Calculated maximum atomic spin moment and maximum gap near the Fermi level of point defects in crystals that contain silicon

Given below are maximum atomic spin moment and maximum gap near the Fermi level of 13 point defects in crystals that contain silicon, as calculated with r2SCAN+rVV10 using VASP. A separate PBEsol relaxation preceded these calculations.

\begin{tabular}{lrrrr}
\hline
crystal & crystal structure & defect & max. spin moment of an atom (μB) & max. gap near the Fermi level (eV) \\
\hline
TiSi2O6 & C2 & Nb-doped, cell of 36 atoms & 0.774 & 4.3 \\
ZrHfSi2O8 & I-4m2 & Si vacancy (site 2 of 2), cell of 35 atoms & 0.757 & 3.7 \\
Al2SiO5 & P-1 & Si vacancy (site 1 of 2), cell of 31 atoms & 0.744 & 4.0 \\
Zr2SiGeO8 & I-4 & Zr vacancy (site 2 of 2), cell of 23 atoms & 0.680 & 3.1 \\
La2Ti2SiO9 & C2/m & La vacancy (7-fold site), cell of 27 atoms & 0.676 & 1.3 \\
Si5GeN8 & I-4 & Si vacancy (site 2 of 2), cell of 27 atoms & 0.494 & 2.6 \\
ZnCdSiO4 & I2\_12\_12\_1 & Cd vacancy, cell of 27 atoms & 0.221 & 2.7 \\
Si3Ge3N8 & P-6 & Bi-doped, cell of 28 atoms & 0.217 & 1.0 \\
Si3N4 & P31c & Se-doped, cell of 28 atoms & 0.189 & 2.0 \\
Mg2SiGeO6 & R3 & Mg-on-Ge antisite, cell of 40 atoms & 0.167 & 5.2 \\
CaSiO3 & P-1 & In-doped, cell of 30 atoms & 0.151 & 4.3 \\
Mg2SiO4 & spinel & Ga-doped, cell of 28 atoms & 0.146 & 5.1 \\
TiSiO4 & P321 & Ga-doped, cell of 36 atoms & 0.119 & 3.9 \\
\hline
\end{tabular}

The largest maximum gap near the Fermi level is found for the Mg-on-Ge antisite in Mg2SiGeO6 (5.2 eV), the smallest for Bi-doped Si3Ge3N8 (1.0 eV). Knowing the maximum gap near the Fermi level of a crystal here says little about its maximum atomic spin moment. The 10 crystals that contain oxygen have a mean maximum gap near the Fermi level of 3.8 eV, the others a mean of 1.9 eV.